This table collects calculated transverse speed of sound and mean nearest-neighbour distance for 11 crystals of two elements, obtained with r2SCAN in GPAW.

```
crystal,structure,transverse speed of sound (km/s),mean nearest-neighbour distance (Å)
NbP,I4_1md,4.20,2.539
NbAs2,C2/m,3.63,2.609
ScCo,CsCl type,3.46,2.688
TaAs,NiAs type,2.92,2.622
Mg3P,Cu3Au type,2.71,2.983
GaAs,rock salt,2.22,2.666
NbTe4,P4/mcc,1.92,2.895
LiI,rock salt,1.85,3.017
Si3Bi4,P-43m,1.71,2.726
SrHg,CsCl type,1.52,3.447
BaPb2,CdI2 type,1.46,3.248
```

A larger mean nearest-neighbour distance mostly goes with a lower transverse speed of sound in this table. Compared with Si3Bi4, Mg3P goes against the tendency. Its mean nearest-neighbour distance is larger (2.983 Å against 2.726 Å), but its transverse speed of sound is higher (2.71 km/s against 1.71 km/s). The 3 crystals that contain niobium have a mean transverse speed of sound of 3.25 km/s. The others have a mean transverse speed of sound of 2.23 km/s. Although ScCo and GaAs are close in mean nearest-neighbour distance (2.688 Å against 2.666 Å), their transverse speeds of sound are 3.46 km/s and 2.22 km/s.